This table covers 10 crystals of space group C2/m. It shows net spin moments per atom. These were computed with WC, using SIESTA. Before these calculations, the structures had been relaxed with PBEsol. Mean atomic mass comes from the formula alone. No calculation is needed.

```json
[
  {"crystal": "Fe3Ni2Pd", "mean atomic mass (u)": 65.22, "net moment per atom (μB)": 1.61},
  {"crystal": "Co6Pd", "mean atomic mass (u)": 65.72, "net moment per atom (μB)": 1.48},
  {"crystal": "Fe9CoPt2", "mean atomic mass (u)": 79.31, "net moment per atom (μB)": 2.25},
  {"crystal": "V2Mn2O7", "mean atomic mass (u)": 29.43, "net moment per atom (μB)": 0.91},
  {"crystal": "HfTi2RuO8", "mean atomic mass (u)": 41.94, "net moment per atom (μB)": 0.17},
  {"crystal": "Au4Mo", "mean atomic mass (u)": 176.77, "net moment per atom (μB)": 0.00},
  {"crystal": "HfTi2MoO8", "mean atomic mass (u)": 41.51, "net moment per atom (μB)": 0.17},
  {"crystal": "Mn2NiS4", "mean atomic mass (u)": 42.40, "net moment per atom (μB)": 0.32},
  {"crystal": "CrAu4", "mean atomic mass (u)": 167.98, "net moment per atom (μB)": 0.00},
  {"crystal": "Fe3Se4", "mean atomic mass (u)": 69.06, "net moment per atom (μB)": 0.54}
]
```

There is no clear link between mean atomic mass and net spin moment per atom in these data. Split the table in two. The 3 crystals that contain iron have a mean net spin moment per atom of 1.47 μB. The rest have a mean of 0.44 μB.